Tabulated Poisson's ratio, elastic constant C13 and maximum zone-centre phonon frequency without LO shift for crystals that contain scandium

Calculated values of the Poisson's ratio, elastic constant C13 and maximum zone-centre phonon frequency without LO shift are given below for 15 crystals that contain scandium. They were obtained with SevenNet-l3i5, using SevenNet 0.13.0. The mean atomic mass given in the table is not a result of the calculations but follows directly from the formula.

```
crystal     structure  Poisson's ratio  mean atomic mass (u)  C13 (GPa)  max. phonon at Γ, no LO shift (cm⁻¹)
YSc2N3         I4/mmm           0.2133                 36.81      94.12                                   601
Ba2ScTaO6      P4/mmm           0.2414                 59.66      76.70                                   716
YScInN3          I4mm           0.2545                 48.45     105.30                                   562
Lu2ScAlO6         R-3           0.2623                 51.79      48.99                                   670
ScAlO3            R32           0.2896                 23.99     117.00                                   670
Sc3AlO6           R32           0.3004                 25.78     109.98                                   680
ScGaIn2O6          R3           0.3274                 44.03     109.77                                   598
LaScO3            R32           0.3287                 46.37      83.94                                   559
Sc2CdTe4          I-4           0.3322                101.82      17.58                                   231
ScIn5N6            R3           0.3364                 58.59      87.08                                   550
ScInN2           P3m1           0.3435                 46.95      93.37                                   591
Ca2Sc2As2C      P-6m2           0.3446                 47.42      47.79                                   496
Ba2Sc2As2C      P-6m2           0.3516                 75.20      31.99                                   460
ScGaInN3         P3m1           0.3766                 45.25     113.45                                   573
Sc2ZnGeN4       P-6m2           0.3889                 35.49     121.08                                   519
```

Among the crystals listed, Sc2ZnGeN4 has the highest elastic constant C13, at 121.08 GPa, whereas the lowest elastic constant C13, 17.58 GPa, belongs to Sc2CdTe4. The mean atomic mass and the elastic constant C13 are broadly related in the opposite sense, a higher mean atomic mass usually going with a lower elastic constant C13. The tendency does not hold for YScInN3 and LaScO3. Here YScInN3 has the higher mean atomic mass (48.45 u, against 46.37 u for LaScO3), but its elastic constant C13, 105.30 GPa, is higher than the 83.94 GPa found for LaScO3. Another deviation is observed for ScIn5N6 and Ca2Sc2As2C. Of the two, the higher mean atomic mass belongs to ScIn5N6, at 58.59 u against 47.42 u, whereas the elastic constant C13 of ScIn5N6 is higher, at 87.08 GPa against 47.79 GPa. A mean elastic constant C13 of 102.40 GPa is obtained for the 6 crystals that contain nitrogen, as compared with 71.53 GPa for the others.